## Point defects in crystals that contain arsenic compared by change in volume per atom and maximum gap near the Fermi level

Collected here are 10 point defects in crystals that contain arsenic together with their change in volume per atom and maximum gap near the Fermi level, as calculated in VASP with PBE.

| crystal | crystal structure | defect | change in volume (%) | max. gap near the Fermi level (eV) |
|---|---|---|---|---|
| Al2AsP | P-4m2 | Cd-doped, cell of 32 atoms | 1.3 | 1.13 |
| AlIn2AsP2 | P3m1 | Se-doped, cell of 24 atoms | 2.5 | 0.25 |
| KMg3ZnAsO3 | Amm2 | S-doped, cell of 36 atoms | 3.8 | 0.44 |
| AlInAsP | P3m1 | Sn-doped, cell of 36 atoms | 1.5 | 0.63 |
| NaAlAsI | Fmmm | 12.5% Se, +1% biaxial strain in the (010) plane | -0.8 | 1.13 |
| Ga5AsP4 | I-4 | Ge-doped, cell of 40 atoms | 0.1 | 1.22 |
| B2SbAs | R3m | Sn-doped, cell of 28 atoms | -0.1 | 0.67 |
| Ga4AsP3 | P3m1 | Se-doped, cell of 32 atoms | 1.1 | 0.93 |
| Li4Zn4As3P | P-43m | 12.5% Ga | 2.0 | 0.26 |
| Ca3SbAs | Pmm2 | 5.56% La, −1% biaxial strain in the (001) plane | 0.2 | 0.62 |

The largest change in volume per atom belongs to S-doped KMg3ZnAsO3 (3.8 %) and the smallest to NaAlAsI with 12.5% Se (-0.8 %). The maximum gap near the Fermi level and the change in volume per atom largely run against each other: a larger maximum gap near the Fermi level usually comes with a smaller change in volume per atom. One exception is Cd-doped Al2AsP, which has a larger maximum gap near the Fermi level than Sn-doped B2SbAs (1.13 eV against 0.67 eV) but a larger change in volume per atom (1.3 % against -0.1 %).